Results for crystals that contain gold: mean nearest-neighbour distance, density and formation energy

The following table contains calculated values of the mean nearest-neighbour distance, density and formation energy for 14 crystals that contain gold. The calculations were performed in MACE with MACE-MPA-0. The values of mean atomic mass were taken from the formulas and are not outputs of the calculations.

```
crystal    structure  mean nearest-neighbour distance (Å)  density (g/cm³)  mean atomic mass (u)  formation energy (eV/atom)
Li3AuB4C4       P2/m                               1.8092             5.00                  25.8                      -0.247
Au2SbAsO8         C2                               1.8623             5.54                  59.9                      -0.855
AlAuSeO       P4/nmm                               2.2610             7.84                  79.7                      -1.320
Au2PbP2         Cmcm                               2.4246            10.14                 132.6                      -0.163
Cu3AuSn4        C2/m                               2.6374             8.72                 107.8                      -0.063
AlGa3Au2       Pn-3m                               2.6672             8.95                 105.0                      -0.282
NiAuPdPt          Cm                               2.6688            15.25                 139.3                       0.054
CoAuSn        I4/mmm                               2.6732            11.80                 124.9                       0.062
Zn8Ag7Au       Pm-3m                               2.7506             9.52                  92.2                      -0.071
Au2PdSn        P-6m2                               2.7886            11.78                 154.8                      -0.015
Au2Pd         I4/mmm                               2.8308            16.01                 166.8                      -0.061
Mg5Au            R32                               3.0400             4.32                  53.1                      -0.192
K3Au3Sb2        R-3m                               3.0454             6.18                 119.0                      -0.474
CsNaAu2       P4/mmm                               3.1806             7.15                 137.5                      -0.261
```

The formation energy ranges from -1.320 eV/atom for AlAuSeO to 0.062 eV/atom for CoAuSn. In general, crystals with a higher density also have a higher formation energy, although the relation is not strict.

This does not hold for AlAuSeO and Mg5Au. The density is 7.84 g/cm³ for AlAuSeO and 4.32 g/cm³ for Mg5Au, whereas the formation energy is -1.320 eV/atom for AlAuSeO and -0.192 eV/atom for Mg5Au, so that the formation energy of AlAuSeO is lower. Separating the 3 crystals that contain tin from the rest gives mean formation energies of -0.005 eV/atom and -0.352 eV/atom, respectively.